The maximum zone-centre phonon frequency without LO shift, minimum optical phonon frequency and volume per atom in the following table were computed in UPET with PET-OMAD-S+D3(BJ), for 8 crystals of space group P-4m2 that contain arsenic.

\begin{tabular}{lrrr}
\hline
crystal & max. phonon at Γ, no LO shift (cm⁻¹) & min. optical phonon at Γ (cm⁻¹) & volume per atom (Å³) \\
\hline
Al2AsP & 424 & 102 & 21.06 \\
GaBAs2 & 613 & 102 & 17.33 \\
Ga2AsP & 352 & 75 & 20.73 \\
Al2SbAs & 362 & 73 & 25.10 \\
Ga2SbAs & 249 & 65 & 24.66 \\
In2AsP & 311 & 54 & 25.99 \\
AlGa2InAs4 & 372 & 46 & 23.36 \\
AlGa2In3As6 & 363 & 39 & 24.63 \\
\hline
\end{tabular}

Of all the crystals here, In2AsP has the largest volume per atom (25.99 Å³), while GaBAs2 has the smallest (17.33 Å³). Crystals with a higher maximum zone-centre phonon frequency without LO shift mostly have a smaller volume per atom. AlGa2InAs4 and Ga2AsP go against this. The maximum zone-centre phonon frequency without LO shift of AlGa2InAs4 is higher (372 cm⁻¹ against 352 cm⁻¹), but its volume per atom is larger than that of Ga2AsP (23.36 Å³ against 20.73 Å³). If you separate the 3 crystals that contain indium from the others, the mean volume per atom comes to 24.66 Å³ for them and 21.78 Å³ for the rest. No uniform trend of the volume per atom accompanies the steps down the group in Al2AsP 21.06 Å³, Ga2AsP 20.73 Å³, In2AsP 25.99 Å³.